In this exercise we look at 10 crystals that contain zinc. Their minimum direct gaps were calculated with PBEsol, using FLEUR MaX-R8.1, and are listed in the table. The mean atomic mass is not a result of the calculations. It follows directly from the formula.

```
crystal    structure  minimum direct gap (eV)  mean atomic mass (u)
Zn2TeS         P-4m2                    0.883                    73
Zn3Te2Se        P3m1                    0.581                    88
Zn2SeS           R3m                    1.419                    60
CaZnO2          C2/m                    2.920                    34
ZnTe          P6_422                    0.446                    96
ZnBeTe2         P3m1                    1.831                    82
SrZn2As2       P-3m1                    0.312                    74
Zn4TeSe2S       Pmm2                    0.935                    72
Zn3CdSeS3       P3m1                    1.402                    60
ZnSnO3           R-3                    1.525                    46
```

A larger minimum direct gap mostly goes with a lower mean atomic mass in this table. Against this tendency, ZnBeTe2 has a larger minimum direct gap than Zn4TeSe2S (1.831 eV against 0.935 eV) and still a higher mean atomic mass (82 u against 72 u). Of all the crystals listed, CaZnO2 has the largest minimum direct gap (2.920 eV) and SrZn2As2 the smallest (0.312 eV).